# Crystals that contain niobium: densities

The following densities values were obtained from VASP calculations with PBE. The set comprised 13 crystals that contain niobium. The mean atomic mass column was taken from the formula, not from the calculations.

```
crystal     structure  mean atomic mass (u)  density (g/cm³)
Hf2NbN2           R3m                    96            11.83
Ta3Nb2C5       I4/mmm                    79            11.65
TaNbCN             Cm                    75            11.07
Ta3NbCr2C6         P3                    68             9.96
NbMo4            Fmmm                    95             9.77
La2TaNbN4       P-6m2                    76             9.37
Ta5NbS4O4          Pm                    85             8.34
Hf2NbMoSi4       Pmmm                    82             8.34
Zr2Ti4NbN7       R-3m                    40             6.38
BaCaNb2O6        Amm2                    46             5.63
K2TaNbO6         Imm2                    45             5.62
NbFeSn2O6        Pmm2                    48             5.54
NbAl3C4          Cmmm                    28             4.52
```

The highest density in the table belonged to Hf2NbN2, at 11.83 g/cm³, and the lowest to NbAl3C4, at 4.52 g/cm³. In most cases, the crystals with the higher density also showed the higher mean atomic mass. Against the tendency, TaNbCN shows a higher density than Ta5NbS4O4 (11.07 g/cm³ vs. 8.34 g/cm³), while its mean atomic mass is lower (75 u vs. 85 u). The density ranking was explained by volume. Ta5NbS4O4 had heavier atoms than TaNbCN but each occupied more space (16.9 Å³ against 11.2 Å³), and density is mean atomic mass over volume per atom. The 4 crystals that contain oxygen had a mean density of 6.28 g/cm³, the others one of 9.21 g/cm³. The results said nothing about whether all of these crystals could be made. Several were purely hypothetical.